This table gives calculated maximum atomic spin moment and maximum gap near the Fermi level of 6 point defects in crystals that contain sulfur. The calculations were done with PBE+D3(BJ) in VASP.

```
crystal     crystal structure                                           defect  max. spin moment of an atom (μB)  max. gap near the Fermi level (eV)
Al4Se3S                  P3m1                                           25% As                             0.159                               0.737
ZnPS3                    C2/m               Zn-on-P antisite, cell of 30 atoms                             0.127                               0.903
Ga3InSe2S2               P3m1               S-on-In antisite, cell of 32 atoms                             0.332                               0.583
GaInS2                  P-6m2                     Ga vacancy, cell of 31 atoms                             0.075                               0.523
ZnCdP2S6                   C2  P-on-S antisite (site 2 of 3), cell of 30 atoms                             0.220                               1.468
SnS2                CdI2 type                     Sn vacancy, cell of 26 atoms                             0.297                               0.382
```

At 1.468 eV, the maximum gap near the Fermi level of the P-on-S antisite in ZnCdP2S6 is the largest in the table. At 0.382 eV, that of the Sn vacancy in SnS2 is the smallest. No consistent trend connects the maximum atomic spin moments to the maximum gaps near the Fermi level in this set.